Density and volume per atom of crystals that contain oxygen

For this exercise I calculated the density and volume per atom of 7 crystals that contain oxygen with PET-MAD-S 1.6+D3(BJ), running UPET, and collected the results in the table below. The mean atomic mass column is taken from the formula, not from the calculations.

```
crystal    structure  mean atomic mass (u)  density (g/cm³)  volume per atom (Å³)
Zr3TiO8        I-42m                    37             5.67                  11.0
H25C23NO4        P-1                     7             1.28                   9.3
Li2SiO3       Cmc2_1                    15             2.61                   9.5
SnO2           Fd-3m                    50             2.95                  28.3
MgZnO2          P3m1                    30             4.33                  11.7
TaAlO4          C2/m                    45             6.45                  11.7
AgBiO2          R-3m                    87             7.97                  18.2
```

Crystals with a larger volume per atom mostly have a higher mean atomic mass as well. Compare SnO2 with AgBiO2: with volume per atom values of 28.3 Å³ and 18.2 Å³, the volume per atom of SnO2 is larger. Its mean atomic mass, however, is lower, at 50 u against 87 u. No crystal in the table has a volume per atom above that of SnO2 (28.3 Å³) or below that of H25C23NO4 (9.3 Å³).